## Calculated maximum zone-centre phonon frequency without LO shift, formation energy and mean nearest-neighbour distance of crystals of space group Immm

The table lists the maximum zone-centre phonon frequency without LO shift, formation energy and mean nearest-neighbour distance of 9 crystals of space group Immm, as calculated with LDA in SIESTA. Unlike the other columns, the mean atomic mass is derived directly from the formula rather than calculated.

| crystal | max. phonon at Γ, no LO shift (cm⁻¹) | mean atomic mass (u) | formation energy (eV/atom) | mean nearest-neighbour distance (Å) |
|---|---|---|---|---|
| Nb3RuO8 | 774.73 | 42.3 | -2.7035 | 1.99 |
| YSc2N3 | 561.54 | 36.8 | -2.4433 | 2.24 |
| Sc2InN3 | 561.85 | 41.1 | -1.7460 | 2.21 |
| KIn2Cl3 | 160.35 | 62.5 | -1.3760 | 3.05 |
| KAg2Cl3 | 264.02 | 60.2 | -1.1143 | 2.68 |
| NbMo3 | 275.05 | 95.2 | -0.0901 | 2.71 |
| RhP4 | 296.73 | 45.4 | -0.0229 | 2.35 |
| IrP4 | 333.05 | 63.2 | 0.0489 | 2.35 |
| NiRu2 | 264.00 | 86.9 | 0.0628 | 2.57 |

In most cases, the mean nearest-neighbour distance is smaller where the maximum zone-centre phonon frequency without LO shift is higher. The tendency is not followed by NbMo3 and NiRu2. Although the maximum zone-centre phonon frequency without LO shift of NbMo3 is higher (275.05 cm⁻¹ against 264.00 cm⁻¹), its mean nearest-neighbour distance is larger than that of NiRu2 (2.71 Å against 2.57 Å). Among the crystals listed, Nb3RuO8 has the highest maximum zone-centre phonon frequency without LO shift, at 774.73 cm⁻¹, and KIn2Cl3 the lowest, at 160.35 cm⁻¹.